# Point defects in crystals that contain sulfur: outward shift of the neighbours and maximum shift of a host atom

For 7 point defects in crystals that contain sulfur, the outward shift of the neighbours and maximum shift of a host atom given here were computed with PET-MAD-S 1.6, using UPET.

```json
[
  {"crystal": "ZnS", "crystal structure": "P6_3mc", "defect": "S vacancy (site 1 of 2), cell of 31 atoms", "mean outward shift of neighbours (Å)": -0.249, "max. shift of a host atom (Å)": 0.61},
  {"crystal": "HfTiS4", "crystal structure": "Pc", "defect": "Hf-on-Ti antisite, cell of 24 atoms", "mean outward shift of neighbours (Å)": 0.060, "max. shift of a host atom (Å)": 0.08},
  {"crystal": "AlCuSeS", "crystal structure": "Cm", "defect": "S-on-Se antisite, −2.25% biaxial strain in the (11-20) plane, cell of 36 atoms", "mean outward shift of neighbours (Å)": -0.012, "max. shift of a host atom (Å)": 0.14},
  {"crystal": "TaAgS3", "crystal structure": "Cmcm", "defect": "Ag vacancy, cell of 29 atoms", "mean outward shift of neighbours (Å)": 0.003, "max. shift of a host atom (Å)": 0.08},
  {"crystal": "SiS2", "crystal structure": "I-42d", "defect": "S-on-Si antisite, cell of 24 atoms", "mean outward shift of neighbours (Å)": 0.133, "max. shift of a host atom (Å)": 0.52},
  {"crystal": "Cd2HgTeS2", "crystal structure": "P3m1", "defect": "Te-on-Hg antisite, cell of 24 atoms", "mean outward shift of neighbours (Å)": 0.273, "max. shift of a host atom (Å)": 1.43},
  {"crystal": "LaS", "crystal structure": "rock salt", "defect": "La vacancy, cell of 31 atoms", "mean outward shift of neighbours (Å)": 0.022, "max. shift of a host atom (Å)": 0.02}
]
```

No consistent pattern links the outward shift of the neighbours to the maximum shift of a host atom among these crystals.